The table lists the Fermi velocity and density of states near the Fermi level of 20 crystals of two elements, calculated with LDA in Elk. The geometries come from an earlier relaxation with r2SCAN. Mean atomic masses are given by the formula of each crystal and are not calculated results.

```
crystal  structure  mean Fermi velocity (×10⁵ m/s)  mean atomic mass (u)  DOS within 0.2 eV of the Fermi level (states/eV per atom)
HfAg        P4/nmm                           4.923                143.18                                                        0.5
ZrHf       WC type                           3.142                134.86                                                        1.0
TaNb3        Fm-3m                           5.187                114.92                                                        1.5
AsTe2    CdI2 type                           9.442                110.04                                                        0.7
NiTe2    CdI2 type                           5.402                104.63                                                        0.6
ZrAg        P4/nmm                           4.904                 99.55                                                        0.6
CuAg        P4/mmm                           9.931                 85.71                                                        0.3
VMo3          Immm                           6.582                 84.70                                                        0.5
TiAg        P4/nmm                           3.655                 77.87                                                        0.5
ZrCu     CsCl type                           3.012                 77.39                                                        1.4
ZrNi          Cmcm                           3.138                 74.96                                                        0.7
Cu3Ag         C2/m                          10.144                 74.63                                                        0.3
Zr2N     CdI2 type                           2.513                 65.48                                                        1.0
Ca3In        Fm-3m                           4.065                 58.76                                                        0.7
TiCu       WC type                           2.709                 55.71                                                        1.2
MoN        WC type                           6.257                 54.98                                                        0.5
Ti2Cu       I4/mmm                           3.090                 53.09                                                        0.7
Ca3Ga        Fm-3m                           3.861                 47.49                                                        0.7
ScB2        P6/mmm                           5.896                 22.19                                                        0.3
MgB2        P6/mmm                           8.324                 15.31                                                        0.2
```

The highest Fermi velocity in the table belongs to Cu3Ag, the lowest Fermi velocity to Zr2N. In most cases, where the density of states near the Fermi level is higher, the Fermi velocity is lower.

The tendency does not hold for TaNb3 and ZrNi. Although TaNb3 has a higher density of states near the Fermi level (1.5 states/eV per atom, compared with 0.7 states/eV per atom), its Fermi velocity is higher: 5.187 ×10⁵ m/s against 3.138 ×10⁵ m/s. The tendency also fails for AsTe2 and HfAg. Of the two, AsTe2 has the higher density of states near the Fermi level, at 0.7 states/eV per atom against 0.5 states/eV per atom, while its Fermi velocity (9.442 ×10⁵ m/s) is higher than that of HfAg (4.923 ×10⁵ m/s). The series TiAg 3.655 ×10⁵ m/s, ZrAg 4.904 ×10⁵ m/s, HfAg 4.923 ×10⁵ m/s replaces one element by the next one down its group, and each replacement raises the Fermi velocity.